For 13 crystals that contain sulfur the calculated elastic constant C12, elastic constant C13, mean nearest-neighbour distance and elastic constant C33 are given below. The calculations used rVV10 and were run in the unnamed code.

| crystal | structure | C12 (GPa) | C13 (GPa) | mean nearest-neighbour distance (Å) | C33 (GPa) |
|---|---|---|---|---|---|
| CdGeS2 | P4/mmm | 55 | 32.95 | 2.76 | 136.5 |
| WS2 | P6_3/mmc | 53 | 12.90 | 2.44 | 57.4 |
| NbS2 | P6_3/mmc | 63 | 12.81 | 2.50 | 52.2 |
| InGe2BiS5 | P3m1 | 49 | 26.07 | 2.65 | 44.2 |
| GaTlSeS | P-6m2 | 21 | 14.11 | 2.59 | 43.0 |
| Ga3InS4 | P3m1 | 28 | 13.14 | 2.42 | 40.0 |
| GeS | R3m | 32 | 28.09 | 2.57 | 39.5 |
| In2SeS | R3m | 22 | 16.41 | 2.63 | 38.5 |
| PtS2 | CdI2 type | 58 | 30.20 | 2.43 | 34.6 |
| SiS2 | P4_2/nmc | -5 | 12.56 | 2.18 | 33.1 |
| GeS2 | P4_2/nmc | 1 | 16.73 | 2.28 | 32.1 |
| SnS2 | P4_2/nmc | 8 | 21.11 | 2.46 | 28.9 |
| CS2 | rutile | 7 | 6.75 | 1.56 | 11.2 |

There is a tendency for elastic constant C33 and elastic constant C12 to go up together, with some exceptions. The tendency does not hold for GaTlSeS and PtS2. Although GaTlSeS has the higher elastic constant C33, 43.0 GPa compared with 34.6 GPa, its elastic constant C12 of 21 GPa is lower than the 58 GPa of PtS2.